Maximum atomic spin moment and maximum gap near the Fermi level of point defects in crystals that contain antimony

This table holds calculated maximum atomic spin moment and maximum gap near the Fermi level for 13 point defects in crystals that contain antimony. The method was HSE06, run in VASP. Before these calculations, each crystal structure had been relaxed with PBE.

\begin{tabular}{lrrrr}
\hline
crystal & crystal structure & defect & max. spin moment of an atom (μB) & max. gap near the Fermi level (eV) \\
\hline
NaSbSeS & R3m & H interstitial, cell of 29 atoms & 0.1 & 1.13 \\
BiSbTe2Se & – & Sb vacancy, sheet, cell of 34 atoms & 0.2 & 1.12 \\
Al4Sb3P & P-43m & Si-doped, cell of 32 atoms & 0.1 & 1.01 \\
ScAlSb2 & R3m & Zr-doped, cell of 28 atoms & 0.3 & 0.92 \\
GaInSbAs & R3m & As vacancy, cell of 27 atoms & 0.1 & 0.73 \\
Ti2Pb4Sb2O13 & Imm2 & Sb vacancy, cell of 41 atoms & 0.6 & 0.68 \\
Ca3SbAs & Pmm2 & 8.33\% La, −1\% biaxial strain in the (001) plane & 0.1 & 0.66 \\
Sb2Te3 & – & 5.56\% Si, sheet & 0.1 & 0.50 \\
BiSbTe3 & – & 12.5\% Si, sheet & 0.2 & 0.46 \\
AlInSbAs & Pmm2 & Sb-on-Al antisite, cell of 32 atoms & 0.0 & 0.41 \\
Sb2Te2Se & – & Bi-doped, sheet, cell of 35 atoms & 0.1 & 0.37 \\
GeSb2Te2Se2 & – & P-doped, sheet, cell of 28 atoms & 0.2 & 0.36 \\
Al3Ga3SbAs5 & P3m1 & As vacancy (site 2 of 5), cell of 35 atoms & 0.1 & 0.36 \\
\hline
\end{tabular}

Knowing the maximum atomic spin moment of a crystal here does not help to guess its maximum gap near the Fermi level.